Below are 16 crystals of space group P2/c with their band gap and mean nearest-neighbour distance. All values were calculated with r2SCAN using the unnamed code.

```
crystal    band gap (eV)  mean nearest-neighbour distance (Å)
NbMoAs4              0.0                                2.567
NiWSe4               0.0                                2.422
Mg2ZnSn2             0.0                                2.754
NbFeO4               1.4                                1.919
NiWO4                1.7                                1.874
Ta2Pd5Ir5            0.0                                2.699
ZrTiS4               0.5                                2.402
Mg2ZnPb2             0.0                                2.826
NbTlO4               2.6                                1.964
TaAlO4               4.2                                1.898
TaNb2In              0.0                                2.811
ZnMoO4               2.5                                1.850
ZrHfO4               4.7                                2.062
TiTaV2C4             0.0                                2.105
AgAuTe4              0.0                                2.711
TaInO4               4.3                                1.962
```

The largest mean nearest-neighbour distance in the table belongs to Mg2ZnPb2, at 2.826 Å, and the smallest mean nearest-neighbour distance belongs to ZnMoO4, at 1.850 Å. Crystals with a larger mean nearest-neighbour distance tend to have a smaller band gap.

ZrHfO4 doesn't follow this tendency: its mean nearest-neighbour distance is larger than that of NiWO4 (2.062 Å against 1.874 Å), yet its band gap is larger (4.7 eV against 1.7 eV). NiWO4 and TaAlO4 have nearly the same mean nearest-neighbour distance (1.874 Å and 1.898 Å), but clearly different values of band gap: 1.7 eV and 4.2 eV.